# Computed mean nearest-neighbour distance, elastic constant C12 and maximum zone-centre phonon frequency without LO shift, crystals of space group R-3

Here we list 10 crystals of space group R-3 together with their mean nearest-neighbour distance, elastic constant C12 and maximum zone-centre phonon frequency without LO shift. The values are results of PET-OMat-S calculations that we run in UPET.

```
crystal	mean nearest-neighbour distance (Å)	C12 (GPa)	max. phonon at Γ, no LO shift (cm⁻¹)
NbAl10Mo	2.7371	31.27	376.4
Na2PdO6	1.7051	37.87	824.9
CdHgC2S6	1.9227	48.43	849.7
Al10CoW	2.6932	64.80	405.8
CoNiC2O6	1.4613	87.01	1392.3
CaPtB2O6	1.5509	97.37	1234.5
AlFeBi2O6	2.0455	103.31	662.1
La2VMnO6	2.0685	126.98	636.2
La2MnCoO6	2.0442	129.25	612.8
V6WN7	2.0249	201.85	700.8
```

For elastic constant C12, the values run between 31.27 GPa for NbAl10Mo and 201.85 GPa for V6WN7. In this table, elastic constant C12 and mean nearest-neighbour distance show no clear relation.